## Calculated density, band gap, volume per atom and elastic constant C12 of crystals with the half-Heusler structure

The following table holds calculated values. It gives the density, band gap, volume per atom and elastic constant C12 for 6 crystals with the half-Heusler structure. The calculations used rSCAN in GPAW.

```
crystal  density (g/cm³)  band gap (eV)  volume per atom (Å³)  C12 (GPa)
TiPdGe               7.3          0.751                17.217      127.5
TiNiGe               6.7          0.753                14.727      107.3
TiNiSn               7.3          0.537                17.087       82.7
LiZnP                3.7          1.592                15.463       36.2
LiZnAs               4.7          1.190                17.180       33.8
NaLiS                1.7          3.666                19.653       18.3
```

As a rule, a higher elastic constant C12 goes with a higher density in this table. TiNiGe and TiNiSn go against this tendency. The elastic constant C12 of TiNiGe is higher, at 107.3 GPa against 82.7 GPa. Yet its density is lower, at 6.7 g/cm³ against 7.3 g/cm³. Of the crystals in the table, 3 contain titanium. For these, the elastic constant C12 averages 105.8 GPa. For the rest, it averages 29.4 GPa. Among these crystals, the elastic constant C12 is highest for TiPdGe (127.5 GPa). It is lowest for NaLiS (18.3 GPa).